The table below lists the maximum zone-centre phonon frequency without LO shift, volume per atom and elastic constant C13 of 14 crystals of three elements, all calculated with PET-OMAD-S in UPET 0.3.1.

```json
[
  {"crystal": "ZrV2N3", "structure": "I4/mmm", "max. phonon at Γ, no LO shift (cm⁻¹)": 659, "volume per atom (Å³)": 9.792, "C13 (GPa)": 110.0},
  {"crystal": "Hf3WO8", "structure": "P-4m2", "max. phonon at Γ, no LO shift (cm⁻¹)": 658, "volume per atom (Å³)": 10.527, "C13 (GPa)": 64.5},
  {"crystal": "NbVC", "structure": "P3m1", "max. phonon at Γ, no LO shift (cm⁻¹)": 645, "volume per atom (Å³)": 12.218, "C13 (GPa)": 121.1},
  {"crystal": "ZnCdO2", "structure": "P-4m2", "max. phonon at Γ, no LO shift (cm⁻¹)": 491, "volume per atom (Å³)": 13.800, "C13 (GPa)": 113.7},
  {"crystal": "Al4CuRu", "structure": "I422", "max. phonon at Γ, no LO shift (cm⁻¹)": 364, "volume per atom (Å³)": 15.072, "C13 (GPa)": 50.2},
  {"crystal": "Ti2CuAg", "structure": "P4mm", "max. phonon at Γ, no LO shift (cm⁻¹)": 302, "volume per atom (Å³)": 15.117, "C13 (GPa)": 99.2},
  {"crystal": "Zr3Sn3N8", "structure": "P-6", "max. phonon at Γ, no LO shift (cm⁻¹)": 778, "volume per atom (Å³)": 16.823, "C13 (GPa)": 72.3},
  {"crystal": "Zn6As3P", "structure": "R-3m", "max. phonon at Γ, no LO shift (cm⁻¹)": 262, "volume per atom (Å³)": 19.372, "C13 (GPa)": 52.6},
  {"crystal": "SrBrF", "structure": "P4/nmm", "max. phonon at Γ, no LO shift (cm⁻¹)": 282, "volume per atom (Å³)": 21.226, "C13 (GPa)": 33.3},
  {"crystal": "InAgSe2", "structure": "R-3m", "max. phonon at Γ, no LO shift (cm⁻¹)": 158, "volume per atom (Å³)": 21.664, "C13 (GPa)": 55.0},
  {"crystal": "BaLi2Ga2", "structure": "I4/mmm", "max. phonon at Γ, no LO shift (cm⁻¹)": 293, "volume per atom (Å³)": 23.238, "C13 (GPa)": 14.9},
  {"crystal": "MgHg4S5", "structure": "R3m", "max. phonon at Γ, no LO shift (cm⁻¹)": 350, "volume per atom (Å³)": 24.737, "C13 (GPa)": 42.5},
  {"crystal": "Cu3SbTe4", "structure": "I-42m", "max. phonon at Γ, no LO shift (cm⁻¹)": 187, "volume per atom (Å³)": 27.358, "C13 (GPa)": 46.9},
  {"crystal": "Cs2Mg5Sn3", "structure": "I4/mmm", "max. phonon at Γ, no LO shift (cm⁻¹)": 260, "volume per atom (Å³)": 30.690, "C13 (GPa)": 15.5}
]
```

- At the upper end of the elastic constant C13 range is NbVC, with 121.1 GPa. At the lower end is BaLi2Ga2, with 14.9 GPa.
- There is a general trend in the table for the volume per atom to be smaller where the elastic constant C13 is higher.
- The trend does not hold for NbVC and ZrV2N3. NbVC has a higher elastic constant C13 than ZrV2N3 (121.1 GPa and 110.0 GPa). Its volume per atom of 12.218 Å³ is still larger than the 9.792 Å³ of ZrV2N3.